Calculated work function, density of states near the Fermi level and surface energy of films that contain tin

For 10 films that contain tin, the work function, density of states near the Fermi level and surface energy were calculated in GPAW 26.7.0 with PBEsol. The results are tabulated here.

```
crystal        crystal structure    film  work function (eV)  DOS within 0.2 eV of the Fermi level (states/eV per atom)  surface energy (J/m²)
FeRu2Sn(110)             Heusler   4.3 Å                 4.7                                                       1.43                    1.9
Fe3Sn(110)                 Fm-3m   4.2 Å                 4.7                                                       0.90                    1.6
Ni2AuSn(001)                Cmcm   8.6 Å                 4.8                                                       0.69                    1.3
Sc3Sn(111)            Cu3Au type   5.1 Å                 3.7                                                       1.57                    1.2
MnSn2(101)                I4/mcm   4.1 Å                 4.3                                                       0.66                    1.0
Li5Sn2(0001)                R-3m   6.6 Å                 2.8                                                       0.43                    0.8
Al3Sn(100)                I4/mmm  10.6 Å                 4.2                                                       0.40                    0.7
AuSn(110)                 P4/mmm  19.5 Å                 4.4                                                       0.41                    0.5
Ge4SnC(11-20)               P3m1   7.7 Å                 4.3                                                       0.33                    0.5
NaSnS2(11-20)               R-3m   3.8 Å                 4.4                                                       0.65                    0.4
```

A higher surface energy mostly goes with a higher density of states near the Fermi level in this table. One case against the trend: for Al3Sn(100) the surface energy is 0.7 J/m² and the density of states near the Fermi level is 0.40 states/eV per atom, for NaSnS2(11-20) the surface energy is 0.4 J/m² and the density of states near the Fermi level is 0.65 states/eV per atom. The higher surface energy here comes with the lower density of states near the Fermi level. The same holds for Fe3Sn(110) against Sc3Sn(111): surface energy 1.6 J/m² against 1.2 J/m², hence higher for Fe3Sn(110), while the density of states near the Fermi level of Fe3Sn(110) (0.90 states/eV per atom) is lower than the 1.57 states/eV per atom of Sc3Sn(111).